### Results for point defects in crystals that contain antimony: maximum shift of a host atom, outward shift of the neighbours and density of states near the Fermi level

I've put the maximum shift of a host atom, outward shift of the neighbours and density of states near the Fermi level of 6 point defects in crystals that contain antimony into the table below. The figures come from PBE calculations run in Quantum ESPRESSO.

```
crystal   crystal structure                                                       defect  max. shift of a host atom (Å)  mean outward shift of neighbours (Å)  DOS within 0.4 eV of the Fermi level (states/eV per atom)
La4BiSb                I4mm                                 Bi vacancy, cell of 29 atoms                          0.057                                   0.0                                                       1.35
Nb6AlSb                Pm-3                          Nb-on-Sb antisite, cell of 32 atoms                          0.030                                   0.0                                                       1.05
GaMo6Sb                Pm-3                          Mo-on-Ga antisite, cell of 32 atoms                          0.025                                   0.0                                                       0.65
Cu4SbAs                P4mm                          Cu-on-As antisite, cell of 24 atoms                          0.144                                   0.0                                                       0.33
BaCd2Sb2              P-3m1                                 Ba vacancy, cell of 29 atoms                          0.080                                  -0.1                                                       0.29
Ga2SbAs                 R3m  Sb-on-Ga antisite (next to 3 As and 1 Sb), cell of 28 atoms                          0.314                                   0.2                                                       0.09
```

Broadly, the higher the density of states near the Fermi level, the smaller the maximum shift of a host atom, though the rule is not strict. There are exceptions, such as the Bi vacancy in La4BiSb compared with the Mo-on-Ga antisite in GaMo6Sb. The density of states near the Fermi level is higher for the Bi vacancy in La4BiSb, at 1.35 states/eV per atom rather than 0.65 states/eV per atom, and yet the maximum shift of a host atom is larger, at 0.057 Å rather than 0.025 Å. The Bi vacancy in La4BiSb has the highest density of states near the Fermi level in the table, at 1.35 states/eV per atom, and the Sb-on-Ga antisite in Ga2SbAs the lowest, at 0.09 states/eV per atom.